For 15 crystals of space group R32, the minimum direct gaps were calculated with PBEsol, using Quantum ESPRESSO 7.5. The results are collected in the following table. The mean atomic mass was derived from the formula of each crystal rather than from the calculations.

| crystal | mean atomic mass (u) | minimum direct gap (eV) |
|---|---|---|
| La2ZrPbO6 | 67.22 | 1.778 |
| GaInS3 | 56.14 | 0.593 |
| MgHfO3 | 50.16 | 4.731 |
| BaZrGa2O6 | 46.40 | 2.662 |
| LaScO3 | 46.37 | 3.961 |
| SrHfAl2O6 | 41.61 | 3.830 |
| SrZrGa2O6 | 41.43 | 3.296 |
| SrZrAl2O6 | 32.88 | 3.599 |
| MgGeO3 | 28.99 | 3.128 |
| SrTiAl2O6 | 28.54 | 2.013 |
| ZnSiO3 | 28.29 | 3.633 |
| Sc5AlN6 | 27.98 | 1.584 |
| BaAl2B2O7 | 27.08 | 4.759 |
| LaSc3B4O12 | 25.45 | 4.461 |
| Na2VNO6 | 20.69 | 2.108 |

Of all the crystals listed, BaAl2B2O7 had the largest minimum direct gap and GaInS3 the smallest. In this table, knowing the minimum direct gap of a crystal said little about its mean atomic mass.

The minimum direct gap increased step by step along the series SrTiAl2O6 2.013 eV, SrZrAl2O6 3.599 eV, SrHfAl2O6 3.830 eV, in which one element moved down its group and nothing else changed. A similar minimum direct gap did not mean a similar mean atomic mass. The crystals MgHfO3 and BaAl2B2O7 had a minimum direct gap of 4.731 eV and 4.759 eV, but a mean atomic mass of 50.16 u and 27.08 u.